**Calculated formation energy, mean nearest-neighbour distance and density of crystals of space group Cmmm**

For 8 crystals of space group Cmmm, the formation energy, mean nearest-neighbour distance and density were calculated with PBEsol using GPAW 26.7.0, and the results are collected in the following table.

```
crystal      formation energy (eV/atom)  mean nearest-neighbour distance (Å)  density (g/cm³)
TiTa                              0.062                                2.807            11.13
Lu2Co3Ru3B4                      -0.479                                2.228            10.42
Mg2ZnSnO4                        -1.769                                2.183             5.42
SiSn3O8                          -1.939                                1.912             6.46
Lu2CoRu5B4                       -0.463                                2.268            10.75
AlSbSe2O2                        -0.963                                2.130             5.56
Cu3Ru                             0.187                                2.471            10.04
TiWO4                            -2.488                                1.970             7.61
```

The values of mean nearest-neighbour distance span the interval between SiSn3O8, at 1.912 Å, and TiTa, at 2.807 Å. As a rule, though not without exceptions, the crystals whose mean nearest-neighbour distance is larger are also those whose formation energy is higher. Not every pair follows this rule. With 2.807 Å against 2.471 Å, TiTa has a larger mean nearest-neighbour distance than Cu3Ru, but its formation energy is lower: 0.062 eV/atom compared with 0.187 eV/atom.